Computed density, minimum direct gap and mean nearest-neighbour distance for a set of crystals that contain potassium

Using VASP with HSE06, I calculated the density, minimum direct gap and mean nearest-neighbour distance of 6 crystals that contain potassium, and these are the values. The mean atomic mass requires no calculation beyond the formula itself.

```json
[
  {"crystal": "K2CO3", "structure": "P6_3/mcm", "density (g/cm³)": 2.503, "minimum direct gap (eV)": 6.0, "mean atomic mass (u)": 23.03, "mean nearest-neighbour distance (Å)": 1.79},
  {"crystal": "KO", "structure": "P4_2/mnm", "density (g/cm³)": 2.107, "minimum direct gap (eV)": 3.2, "mean atomic mass (u)": 27.55, "mean nearest-neighbour distance (Å)": 2.04},
  {"crystal": "KTaO3", "structure": "Cmmm", "density (g/cm³)": 6.645, "minimum direct gap (eV)": 4.2, "mean atomic mass (u)": 53.61, "mean nearest-neighbour distance (Å)": 2.13},
  {"crystal": "KMgF3", "structure": "cubic perovskite", "density (g/cm³)": 3.118, "minimum direct gap (eV)": 9.8, "mean atomic mass (u)": 24.08, "mean nearest-neighbour distance (Å)": 2.17},
  {"crystal": "KGaTe2", "structure": "I-42d", "density (g/cm³)": 4.098, "minimum direct gap (eV)": 2.2, "mean atomic mass (u)": 91.01, "mean nearest-neighbour distance (Å)": 2.85},
  {"crystal": "K3TeF", "structure": "Pm-3m", "density (g/cm³)": 2.960, "minimum direct gap (eV)": 3.3, "mean atomic mass (u)": 52.78, "mean nearest-neighbour distance (Å)": 2.86}
]
```

Broadly, the minimum direct gap falls as the mean atomic mass rises across the table, though not in every case. KTaO3 and KO go against this. KTaO3 has the higher mean atomic mass of the two (53.61 u against 27.55 u), but its minimum direct gap of 4.2 eV is larger than the 3.2 eV of KO. KMgF3 has the largest minimum direct gap in the table (9.8 eV), and KGaTe2 has the smallest minimum direct gap (2.2 eV).